For 10 sheets that contain chlorine, the density of states near the Fermi level, band gap, mean nearest-neighbour distance and layer spacing were calculated in GPAW 26.7.0 at the PBE+D3(BJ) level and are listed in the table.

| crystal | form | DOS within 0.2 eV of the Fermi level (states/eV per atom) | band gap (eV) | mean nearest-neighbour distance (Å) | layer spacing (Å) |
|---|---|---|---|---|---|
| YInCl2 | parallel, Cl over Cl | 1.0 | 0.0 | 2.744 | 9.55 |
| HfSbCl | 2 layers | 0.5 | 0.0 | 2.740 | 7.58 |
| CuBrCl | 3 layers | 0.8 | 0.0 | 2.331 | 5.76 |
| ZrTiP2Cl2 | 2 layers | 0.1 | 0.0 | 2.498 | 7.29 |
| TaPbPCl | 3 layers | 0.4 | 0.0 | 2.540 | 9.51 |
| Fe2AsCl | 2 layers | 0.4 | 0.0 | 2.435 | 6.03 |
| PtBrCl | parallel, Br over Cl | 2.0 | 0.0 | 2.562 | 6.12 |
| TaAsCl | 3 layers | 0.5 | 0.0 | 2.586 | 6.96 |
| NbBiCl | 2 layers | 0.6 | 0.0 | 2.696 | 7.53 |
| ScCuAsCl | 3 layers | 0.9 | 0.0 | 2.460 | 6.98 |

The mean nearest-neighbour distance mostly follows the layer spacing. A crystal whose layer spacing is larger usually also has a larger mean nearest-neighbour distance. The tendency does not hold for ZrTiP2Cl2 and PtBrCl. With a layer spacing of 7.29 Å against 6.12 Å, ZrTiP2Cl2 still has a mean nearest-neighbour distance of 2.498 Å, which is smaller than the 2.562 Å of PtBrCl. The largest mean nearest-neighbour distance in the table belongs to YInCl2 (2.744 Å), the smallest to CuBrCl (2.331 Å).